Calculated density, basal-plane lattice thermal conductivity at 300 K and lattice parameter a of crystals of space group I-4 that contain sulfur

We calculated the density, basal-plane lattice thermal conductivity at 300 K and lattice parameter a for 7 crystals of space group I-4 that contain sulfur with PET-OMat-S in UPET. The results are given in the table. The column for mean atomic mass did not come from the calculations. It was worked out from the formula.

\begin{tabular}{lrrrr}
\hline
crystal & density (g/cm³) & mean atomic mass (u) & basal-plane lattice thermal conductivity at 300 K (W/(m K)) & a (Å) \\
\hline
GaCuHg2S4 & 6.068 & 83 & 1 & 5.71 \\
LiBePS4 & 2.132 & 25 & 7 & 5.64 \\
Al2HgS4 & 3.885 & 55 & 2 & 5.64 \\
Al2CdS4 & 3.001 & 42 & 6 & 5.64 \\
Cu2ZnSnS4 & 4.484 & 55 & 8 & 5.47 \\
LiCdPS4 & 2.720 & 40 & 2 & 6.07 \\
LiZnPS4 & 2.498 & 33 & 4 & 5.84 \\
\hline
\end{tabular}

The table showed a tendency for the mean atomic mass to be higher in crystals whose density was higher. Mean atomic mass divided by volume per atom gives the density of a crystal. Taking the mass in u and the volume in Å³, a factor of 1.6605 converts the result to g/cm³.

The calculations said nothing about whether every one of these crystals can be synthesised. Some are known only as predictions.